Here you will find 16 point defects in crystals that contain hafnium, each with its maximum atomic spin moment and gap between filled and empty levels as calculated in VASP 6.6.1 at the mBJ level. All calculations start from structures that had already been relaxed with r2SCAN.

```
crystal	crystal structure	defect	max. spin moment of an atom (μB)	gap between filled and empty levels (eV)
HfGeO4	I4_1/a	N-doped, cell of 24 atoms	0.60	3.791
HfSnO4	Pmn2_1	12.5% N	0.60	3.580
ZrHfO4	Pc	12.5% N	0.56	2.647
HfSn3O8	Pmmm	V-doped, cell of 24 atoms	0.89	2.384
HfVO4	Pmn2_1	Hf-on-V antisite, cell of 24 atoms	0.91	2.296
ZrHfGe2O8	P422	Nb-doped, cell of 48 atoms	0.93	2.286
HfO2	Pca2_1	Mg-doped, cell of 24 atoms	0.76	2.266
ZrHf3O8	Amm2	Nb-doped, cell of 24 atoms	0.91	1.161
Zr3HfO8	Amm2	Nb-doped, cell of 24 atoms	0.91	1.087
Hf2SiGeO8	I-4	La-doped, cell of 24 atoms	0.36	0.280
HfTiO4	P2_12_12	Nb-doped, cell of 24 atoms	0.55	0.218
Hf3SnO8	Immm	Al-doped, cell of 24 atoms	0.35	0.040
HfSiO4	I4_1/amd	Na-doped, cell of 36 atoms	0.48	0.000
Sr2HfSnO6	I4/m	In-doped, cell of 40 atoms	0.17	0.000
Ba2HfTiO6	Fm-3m	Fe-doped, cell of 40 atoms	3.62	0.000
Hf2SiSnO8	I-4m2	V-doped, cell of 24 atoms	1.08	0.000
```

With a maximum atomic spin moment of 0.56 μB, ZrHfO4 with 12.5% N is very close to Nb-doped HfTiO4 at 0.55 μB. In gap between filled and empty levels, however, the two are well apart, at 2.647 eV and 0.218 eV. The maximum atomic spin moment and the gap between filled and empty levels vary largely independently of each other across the table. On average, the gap between filled and empty levels comes to 0.093 eV for the 3 crystals that contain silicon and to 1.674 eV for the remaining ones.